Formation energy, minimum optical phonon frequency, transverse speed of sound and Poisson's ratio of crystals of space group Cm

The following table gives the formation energy, minimum optical phonon frequency, transverse speed of sound and Poisson's ratio of 12 crystals of space group Cm. The values are results of PET-OMat-S calculations carried out in UPET.

| crystal | formation energy (eV/atom) | min. optical phonon at Γ (cm⁻¹) | transverse speed of sound (km/s) | Poisson's ratio |
|---|---|---|---|---|
| AlInAuAs3 | -0.0958 | 39.88 | 1.18 | 0.432 |
| Mg3Cd3Te5Se | -0.7193 | 27.68 | 1.68 | 0.341 |
| ZnCd2HgSe4 | -0.5260 | 26.03 | 1.71 | 0.332 |
| TaNb2Co3 | -0.0110 | 65.22 | 1.79 | 0.415 |
| MgZn3Se4 | -0.8358 | 53.13 | 2.25 | 0.308 |
| In4As2PN | -0.0547 | 39.57 | 2.31 | 0.292 |
| TaAl2Co3 | -0.2404 | 95.68 | 2.66 | 0.334 |
| AlGa2In2P5 | -0.3728 | 61.75 | 3.16 | 0.258 |
| Al2GaSbP2 | -0.3752 | 78.59 | 3.31 | 0.251 |
| Al4Ga4As3P5 | -0.4723 | 62.66 | 3.49 | 0.246 |
| Sc4GaB2N7 | -1.0983 | 96.38 | 4.19 | 0.265 |
| YSc4Al2N7 | -1.6228 | 137.48 | 5.16 | 0.192 |

Sorting the table by transverse speed of sound shows the Poisson's ratio decreasing for the most part. An exception is TaAl2Co3: its transverse speed of sound is higher than that of MgZn3Se4 (2.66 km/s against 2.25 km/s), yet its Poisson's ratio is higher (0.334 against 0.308).